The values in the table below are the estimated Vickers hardness, volume per atom, longitudinal speed of sound and Debye temperature of 13 crystals that contain germanium, calculated with PET-OMat-S using UPET.

| crystal | structure | estimated Vickers hardness (GPa) | volume per atom (Å³) | longitudinal speed of sound (km/s) | elastic Debye temperature (K) |
|---|---|---|---|---|---|
| Ge3N4 | Fd-3m | 24.04 | 10.238 | 8.2 | 757.80 |
| Si3Ge3N8 | C2 | 19.23 | 10.671 | 9.2 | 789.95 |
| Ge7C5 | R3 | 14.92 | 14.063 | 6.7 | 571.18 |
| SiGeSnN4 | P2_1/m | 10.61 | 13.325 | 7.3 | 531.93 |
| SiGe | P6_3mc | 8.11 | 21.955 | 6.2 | 440.99 |
| Si7Ge4C3 | R3m | 7.83 | 16.362 | 6.6 | 482.44 |
| Si5Ge7 | C2 | 7.24 | 20.159 | 5.3 | 395.75 |
| Si4GeSn | Pmma | 6.86 | 23.176 | 6.0 | 409.67 |
| Ge5Sn2C | R3m | 5.59 | 23.355 | 4.5 | 301.09 |
| Si2Ge3Sn3 | Fmm2 | 5.13 | 27.354 | 4.5 | 291.62 |
| Ge3Sn | Cm | 4.97 | 26.956 | 4.2 | 276.94 |
| SiGe3Sn6 | Pm | 3.96 | 30.921 | 3.9 | 237.37 |
| SiGe2Sn3C2 | Cmm2 | 2.51 | 20.497 | 4.1 | 211.80 |

The estimated Vickers hardness ranges from 2.51 GPa for SiGe2Sn3C2 up to 24.04 GPa for Ge3N4. The Debye temperature and the estimated Vickers hardness broadly go together here, so that a higher Debye temperature usually comes with a higher estimated Vickers hardness. An example that does not follow the pattern is Si3Ge3N8, whose Debye temperature of 789.95 K exceeds the 757.80 K of Ge3N4, while the estimated Vickers hardness of Si3Ge3N8 (19.23 GPa) is lower than that of Ge3N4 (24.04 GPa). Averaged over the 3 crystals that contain nitrogen, the estimated Vickers hardness is 17.96 GPa, compared with 6.71 GPa for the rest.